### Calculated distance to the site's neighbours and substitution energy of point defects in crystals that contain tantalum

The table lists 10 point defects in crystals that contain tantalum. For each, it gives the distance to the site's neighbours and substitution energy. The values were calculated with PET-OMat-S in UPET.

```
crystal	crystal structure	defect	mean distance to neighbours (Å)	substitution energy (eV)
TaNbP2	Imm2	Ge-doped, +0.5% biaxial strain in the (010) plane, cell of 36 atoms	2.600	1.8
TaGe2	P6_222	Ga-doped, cell of 27 atoms	2.810	0.0
YTaW4	F-43m	Zr-doped, cell of 24 atoms	3.239	-0.5
HfTaNbC3	P3m1	Zr-doped, cell of 24 atoms	2.303	-0.8
HfTaCN	Cm	Zr-doped, cell of 24 atoms	2.299	0.1
TaW3Si8	Cmmm	Al-doped, cell of 36 atoms	2.671	0.3
Sr2TaAlO6	Fm-3m	Ga-doped, cell of 40 atoms	1.975	3.3
Ta3B4	Immm	Zr-doped, cell of 35 atoms	2.491	-0.9
TaNb5As3P3	C2	Se-doped, cell of 36 atoms	2.634	0.6
TaV2	cubic Laves	Sc-doped, cell of 24 atoms	3.030	1.5
```

Knowing the distance to the site's neighbours did not help to predict the substitution energy here. The two were not clearly related. The largest distance to the site's neighbours belonged to Zr-doped YTaW4. It came to 3.239 Å. The smallest belonged to Ga-doped Sr2TaAlO6, at 1.975 Å.

We treated neutral defects only. The energies refer to exchange of atoms with the pure elements.